We report here the outward shift of the neighbours and maximum shift of a host atom of 12 point defects in crystals that contain iridium. Each value comes from a PBE calculation run in Quantum ESPRESSO 7.5.

| crystal | crystal structure | defect | mean outward shift of neighbours (Å) | max. shift of a host atom (Å) |
|---|---|---|---|---|
| PdIrGe | P4/nmm | Pd vacancy, cell of 23 atoms | −0.218 | 0.224 |
| AlIr | CsCl type | Al-on-Ir antisite, cell of 32 atoms | 0.045 | 0.054 |
| Mn2FeIr | Heusler | Ir-on-Mn antisite, cell of 32 atoms | 0.034 | 0.074 |
| HfIrRu2O8 | Pmmm | O vacancy (next to 1 Hf and 2 Ru), cell of 23 atoms | −0.007 | 0.119 |
| Al2CuIr | Pmmm | Cu vacancy, −3% biaxial strain in the (100) plane, cell of 31 atoms | −0.034 | 0.070 |
| Ir | fcc | Ir vacancy, cell of 26 atoms | −0.030 | 0.030 |
| LiAl2Ir | Heusler | Li vacancy, cell of 31 atoms | −0.099 | 0.099 |
| TiIrO4 | Cmmm | Ir vacancy, cell of 23 atoms | 0.180 | 0.266 |
| LaIr2 | cubic Laves | La vacancy, cell of 23 atoms | −0.052 | 0.438 |
| Ir3RuO8 | Cmmm | Ir vacancy (site 2 of 2), cell of 23 atoms | 0.140 | 0.198 |
| CuIrMo6 | P4/mmm | Ir-on-Mo antisite (next to 4 Cu and 8 Mo), cell of 32 atoms | −0.025 | 0.092 |
| KIr4O8 | I4/m | O vacancy (site 2 of 2), cell of 25 atoms | −0.118 | 0.184 |

At the upper end of the maximum shift of a host atom column stands the La vacancy in LaIr2 with 0.438 Å. At the lower end stands the Ir vacancy in Ir with 0.030 Å. For these crystals, knowing the outward shift of the neighbours says little about the maximum shift of a host atom. Averaged over the 3 crystals that contain aluminium, the maximum shift of a host atom is 0.074 Å. For the remaining crystals the average is 0.181 Å.